Densities of states near the Fermi level of crystals of space group P2_1, a worked exercise

The densities of states near the Fermi level of 8 crystals of space group P2_1 appear in the table that follows. They come from calculations with PBEsol, carried out in FLEUR MaX-R8.1. The mean atomic mass column is obtained from the formula alone, not from the computed results.

| crystal | mean atomic mass (u) | DOS within 0.2 eV of the Fermi level (states/eV per atom) |
|---|---|---|
| Al2CuPt | 78.1 | 0.257 |
| NiPdSi2 | 55.3 | 0.309 |
| CoPtSi2 | 77.5 | 0.399 |
| CoNiSi2 | 43.4 | 0.406 |
| CoPdSi2 | 55.4 | 0.419 |
| MnGaFeAs | 63.9 | 0.661 |
| Re2SiGe | 118.3 | 0.686 |
| Fe2SiGe | 53.1 | 0.965 |

Setting the mean atomic mass against the density of states near the Fermi level, we find no consistent pattern in these crystals. Going down the group, the density of states near the Fermi level does not change monotonically: CoNiSi2 0.406 states/eV per atom, CoPdSi2 0.419 states/eV per atom, CoPtSi2 0.399 states/eV per atom. The density of states near the Fermi level is highest for Fe2SiGe (0.965 states/eV per atom) and lowest for Al2CuPt (0.257 states/eV per atom).